# Crystals of space group R-3m that contain fluorine: calculated band gap on the k-point mesh and lattice parameter a

The table lists the band gap on the k-point mesh and lattice parameter a of 8 crystals of space group R-3m that contain fluorine, as calculated with PBE+U in VASP. Zero stands for any gap under 0.1 eV. The mean atomic mass is included for reference and follows from the formula rather than from the calculations. Some of these crystals exist only on paper, and calculations of this kind do not show whether all of them can be made.

<table>
<tr><th>crystal</th><th>gap on the k-point mesh (eV)</th><th>a (Å)</th><th>mean atomic mass (u)</th></tr>
<tr><td>Rb4CaNi3F12</td><td>5.8</td><td>6.11</td><td>39</td></tr>
<tr><td>MnCu5F8</td><td>0.0</td><td>6.27</td><td>37</td></tr>
<tr><td>K2SrMn2F8</td><td>3.5</td><td>6.39</td><td>33</td></tr>
<tr><td>Cs2Cr3CuF12</td><td>0.0</td><td>7.46</td><td>40</td></tr>
<tr><td>Rb2Fe3SnF12</td><td>1.9</td><td>7.49</td><td>38</td></tr>
<tr><td>Cs2Co3SnF12</td><td>2.2</td><td>7.49</td><td>44</td></tr>
<tr><td>Cs2Cr3AgF12</td><td>1.7</td><td>7.51</td><td>42</td></tr>
<tr><td>Cs2HfMn3F12</td><td>3.0</td><td>7.75</td><td>47</td></tr>
</table>

Crystals with a higher mean atomic mass tend to have a larger lattice parameter a as well. Against the trend, a higher mean atomic mass is found for Rb4CaNi3F12 than for K2SrMn2F8 (39 u and 33 u), whereas the lattice parameter a of Rb4CaNi3F12 is smaller: 6.11 Å, compared with 6.39 Å. For Cs2HfMn3F12 a lattice parameter a of 7.75 Å was obtained, the largest in the set, and for Rb4CaNi3F12 one of 6.11 Å, the smallest.